## Poisson's ratio, minimum direct gap and shear modulus of crystals of three elements

Listed here are the Poisson's ratio, minimum direct gap and shear modulus of 10 crystals of three elements. All values were obtained from revPBE calculations run in SIESTA 5.4.2.

| crystal | structure | Poisson's ratio | minimum direct gap (eV) | shear modulus (GPa) |
|---|---|---|---|---|
| CaAg2O2 | C2/c | 0.3619 | 1.370 | 12 |
| YAlN2 | P3m1 | 0.3453 | 2.307 | 44 |
| LiBiO3 | R-3 | 0.3317 | 0.915 | 20 |
| ScGaO3 | R32 | 0.3083 | 3.532 | 75 |
| CaPbO2 | Pmma | 0.3071 | 1.074 | 30 |
| SnCO4 | I-4 | 0.3019 | 3.074 | 19 |
| CsNaF2 | R-3m | 0.2995 | 5.567 | 13 |
| InAlN2 | P-4m2 | 0.2830 | 1.136 | 72 |
| BaZrO3 | cubic perovskite | 0.2354 | 3.360 | 90 |
| Pb2SeS | P3m1 | 0.2314 | 0.788 | 19 |

Of all entries, CsNaF2 has the largest minimum direct gap, at 5.567 eV, while Pb2SeS has the smallest minimum direct gap, at 0.788 eV. The values of shear modulus show no clear dependence on minimum direct gap here.